### Calculated defect formation energy and density of states near the Fermi level for point defects in crystals that contain silver

The table lists the defect formation energy and density of states near the Fermi level of 17 point defects in crystals that contain silver. All values were calculated with PBEsol in VASP 6.6.1.

```
crystal      crystal structure                                                                       defect  defect formation energy (eV)  DOS within 0.4 eV of the Fermi level (states/eV per atom)
Ag2AuPd                   Pmm2                   Ag vacancy (next to 6 Ag, 2 Au and 4 Pd), cell of 31 atoms                         1.087                                                        0.3
Li4Ag2BiSb              P4/nmm                                          Bi-on-Sb antisite, cell of 32 atoms                         0.297                                                        0.2
AlAg                   WC type  Al interstitial, +0.8% biaxial strain in the (0001) plane, cell of 37 atoms                         3.481                                                        0.3
Ta2AgSb3                 P-4m2                                   Sb vacancy (8-fold site), cell of 23 atoms                         3.006                                                        0.7
Ag3Au5                  I4/mmm                         Au vacancy (next to 6 Ag and 6 Au), cell of 31 atoms                         0.935                                                        0.3
ZnAg3               Cu3Au type                                                 Ag vacancy, cell of 31 atoms                         0.809                                                        0.3
InAg5SnSb                 Pmm2                                          Sb-on-In antisite, cell of 32 atoms                         0.533                                                        0.3
MgCdAg2                Heusler                                                 Mg vacancy, cell of 31 atoms                         1.666                                                        0.3
Ag                         fcc                                                 Ag vacancy, cell of 26 atoms                         0.859                                                        0.2
Al2CoAg                 P4/mmm                                          Co-on-Ag antisite, cell of 32 atoms                        -0.113                                                        0.4
Al3Cu3AgPt5               P2/m            Ag-on-Cu antisite (next to 2 Ag, 4 Al and 6 Pt), cell of 24 atoms                         0.555                                                        0.2
AgInTe2                   R-3m                                          Te-on-Ag antisite, cell of 28 atoms                         0.278                                                        0.4
Ta2Cu3Ag                  P3m1                                          Ta-on-Ag antisite, cell of 24 atoms                         1.167                                                        0.7
Hf4Al6AgAu                C2/m      Au-on-Hf antisite (next to 2 Ag, 9 Al, 1 Au and 4 Hf), cell of 36 atoms                         0.797                                                        0.6
FeAgO2                    R-3m                                                 Ag vacancy, cell of 27 atoms                         0.025                                                        0.7
Cu3AgAs4S4                  Pm                                    S vacancy (site 2 of 4), cell of 23 atoms                         2.124                                                        0.1
LiAgIr2O6                   R3                                          Ag-on-Li antisite, cell of 40 atoms                         3.941                                                        0.7
```

Of all entries, the Ag-on-Li antisite in LiAgIr2O6 has the highest defect formation energy: 3.941 eV. At the other end is the Co-on-Ag antisite in Al2CoAg, with -0.113 eV. In this table the density of states near the Fermi level and the defect formation energy show no clear relation.

All defects carry no charge. Energies are given for exchange of atoms with the pure elements.